For 10 films that contain antimony, the minimum direct gap, electron affinity and ionisation energy were calculated with r2SCAN using VASP, and the results are given in the following table. Relaxation of the crystal structures had been carried out beforehand with PBEsol.

| crystal | crystal structure | film | minimum direct gap (eV) | electron affinity (eV) | ionisation energy (eV) |
|---|---|---|---|---|---|
| Bi2Sb2Te3S3(010) | Cm | 4.1 Å | 1.7 | 3.48 | 5.182 |
| GaIn4Sb3As2(11-20) | R3m | 4.4 Å | 1.7 | 3.66 | 5.105 |
| GaInSbAs(11-20) | P3m1 | 4.3 Å | 1.6 | 3.77 | 5.409 |
| LiSbTe2(10-10) | P-3m1 | 11.1 Å | 1.2 | 4.14 | 5.095 |
| BiSb(11-20) | R3m | 13.3 Å | 0.5 | 4.24 | 4.559 |
| In2BSb3(100) | Imm2 | 8.4 Å | 0.4 | 4.28 | 4.642 |
| GaSbP6(11-20) | R3m | 7.3 Å | 0.7 | 4.54 | 5.203 |
| Ga2In2SbAs3(11-20) | R3m | 6.4 Å | 0.8 | 4.59 | 5.066 |
| Sb2AsS2(110) | C2/m | 14.7 Å | 0.6 | 4.79 | 5.225 |
| Al3SbAsP(010) | Cm | 6.1 Å | 0.5 | 5.11 | 5.506 |

Crystals with a larger electron affinity tended to have a smaller minimum direct gap. Compared with BiSb(11-20), Ga2In2SbAs3(11-20) had a larger electron affinity, 4.59 eV against 4.24 eV, and yet a larger minimum direct gap, 0.8 eV against 0.5 eV, contrary to the tendency. No crystal in the table exceeded Al3SbAsP(010) in electron affinity (5.11 eV), and none fell below Bi2Sb2Te3S3(010) (3.48 eV).